**Calculated degree of spin polarisation near the Fermi level, lattice parameter a, density and maximum atomic spin moment of crystals of the Cu3Au type**

This table gives the degree of spin polarisation near the Fermi level, lattice parameter a, density and maximum atomic spin moment of 7 crystals of the Cu3Au type, as obtained from rev-vdW-DF2 calculations carried out in VASP.

| crystal | degree of spin polarisation (%) | a (Å) | density (g/cm³) | max. spin moment of an atom (μB) |
|---|---|---|---|---|
| MnCo3 | 35 | 3.46 | 9.3 | 2.16 |
| FeCo3 | 56 | 3.51 | 8.9 | 2.53 |
| FeNi3 | 61 | 3.51 | 8.9 | 2.83 |
| NiPd3 | 53 | 3.82 | 11.2 | 0.77 |
| NiPt3 | 40 | 3.86 | 18.6 | 0.61 |
| FePt3 | 38 | 3.89 | 18.1 | 3.19 |
| MnPt3 | 25 | 3.90 | 17.9 | 3.68 |

- In most cases, a larger lattice parameter a goes together with a higher density.
- A comparison of MnPt3 with NiPt3 runs against this tendency: MnPt3 has a larger lattice parameter a (3.90 Å against 3.86 Å), and yet its density, 17.9 g/cm³, is lower than the 18.6 g/cm³ of NiPt3.
- If the table is split into the 3 crystals that contain platinum and the others, the mean density is 18.2 g/cm³ for the first group and 9.6 g/cm³ for the second.